The table below lists the longitudinal speed of sound, Poisson's ratio, Debye temperature and volume per atom of 9 crystals of three elements, calculated with PBEsol in the unnamed plane-wave code.

\begin{tabular}{lrrrrr}
\hline
crystal & structure & longitudinal speed of sound (km/s) & Poisson's ratio & elastic Debye temperature (K) & volume per atom (Å³) \\
\hline
Si4SnC5 & P3m1 & 9.7 & 0.20 & 871.1 & 11.39 \\
Ge3Sn3N8 & Imm2 & 7.1 & 0.25 & 594.2 & 11.61 \\
Si3Sn3N8 & Imm2 & 8.0 & 0.26 & 679.7 & 10.71 \\
Li2PbF6 & P321 & 3.4 & 0.31 & 258.8 & 12.08 \\
CeSnO4 & R-3m & 6.1 & 0.35 & 428.3 & 12.13 \\
LaWO4 & Cmmm & 5.6 & 0.37 & 356.1 & 14.24 \\
Al4SbAs3 & Pm-3m & 4.7 & 0.39 & 248.3 & 19.42 \\
Pt6SiGe2 & P-62m & 4.1 & 0.40 & 227.8 & 14.90 \\
ZnCdO2 & Cm & 5.0 & 0.40 & 284.9 & 13.74 \\
\hline
\end{tabular}

The Poisson's ratio and the volume per atom broadly follow each other in this table: where one is higher, the other is mostly larger. An example that does not fit is ZnCdO2, whose Poisson's ratio (0.40) is higher than that of Al4SbAs3 (0.39), although its volume per atom (13.74 Å³) is smaller than that of Al4SbAs3 (19.42 Å³). If we take only the 4 crystals that contain tin, the mean volume per atom is 11.46 Å³, compared with 14.88 Å³ for the remaining ones. The volume per atom ranges from 10.71 Å³ for Si3Sn3N8 to 19.42 Å³ for Al4SbAs3.